Calculated minimum direct gaps of crystals of space group C2/c

Calculated values of minimum direct gaps are reported here for 9 crystals of space group C2/c. They were obtained with VASP at the HSEsol level. Prior to these calculations, the geometries were optimised with r2SCAN. The mean atomic mass is fixed by the chemical formula and is therefore not a result of the calculations.

```
crystal	minimum direct gap (eV)	mean atomic mass (u)
ScAlO3	5.8	24.0
LaNbO4	5.3	49.3
Ta2O5	4.8	63.1
Li2TiO3	4.0	18.3
YWN3	3.5	63.0
YAl2N3	3.2	30.8
YGa2N3	2.7	45.1
YIn2N3	2.0	60.1
YSc2N3	1.7	36.8
```

Across the table, the minimum direct gap is largest for ScAlO3 (5.8 eV) and smallest for YSc2N3 (1.7 eV). No clear relation between the mean atomic mass and the minimum direct gap is apparent in this table. Averaged over the 4 crystals that contain oxygen, the minimum direct gap is 5.0 eV. For the other crystals the average is 2.6 eV. The values YAl2N3 3.2 eV, YGa2N3 2.7 eV, YIn2N3 2.0 eV show a monotonic decrease in the minimum direct gap as the varying element descends its group.